### Computed volume per atom and Fermi velocity across crystals that contain zirconium

Runs with PBEsol in VASP give the volume per atom and Fermi velocity of 6 crystals that contain zirconium shown below.

| crystal | structure | volume per atom (Å³) | mean Fermi velocity (×10⁵ m/s) |
|---|---|---|---|
| ZrCrN2 | R-3m | 10.043 | 6.2 |
| ZrWC2 | R-3m | 11.290 | 6.0 |
| Zr2CO | R-3m | 12.352 | 6.8 |
| ScZrMnCo | P4mm | 15.283 | 2.7 |
| ZrV2 | I4/mmm | 16.028 | 2.6 |
| ZrAl | P4/mmm | 18.790 | 4.9 |

At the top in volume per atom stands ZrAl with 18.790 Å³, at the bottom ZrCrN2 with 10.043 Å³. A larger volume per atom mostly comes with a lower Fermi velocity. Exceptions exist, among them Zr2CO and ZrCrN2. The volume per atom of Zr2CO is larger (12.352 Å³ versus 10.043 Å³), while its Fermi velocity is higher (6.8 ×10⁵ m/s versus 6.2 ×10⁵ m/s).